Results for crystals that contain antimony: band gap, transverse speed of sound and longitudinal speed of sound

Calculated values of band gap, transverse speed of sound and longitudinal speed of sound are given below for 8 crystals that contain antimony. All calculations were performed with r2SCAN in the unnamed plane-wave code.

```
crystal	structure	band gap (eV)	transverse speed of sound (km/s)	longitudinal speed of sound (km/s)
AlB2SbAs2	P3m1	0.5	3.86	6.3
V2Fe2BiSb	P-4m2	0.6	2.33	5.0
Sc2PdPtSb2	P-4m2	0.3	2.59	4.8
ScPtSb	half-Heusler	0.8	2.54	4.7
Y4BiSb3	Pm-3m	0.0	2.49	4.3
LaSb	rock salt	0.0	2.31	4.0
Ga3InSb4	Amm2	0.0	2.31	4.0
AgPdSnSb	P3m1	0.0	1.64	3.6
```

Where the longitudinal speed of sound is higher, the band gap is usually larger too. An exception is seen for AlB2SbAs2 and ScPtSb: AlB2SbAs2 has the higher longitudinal speed of sound of the two (6.3 km/s against 4.7 km/s), yet its band gap is smaller (0.5 eV against 0.8 eV).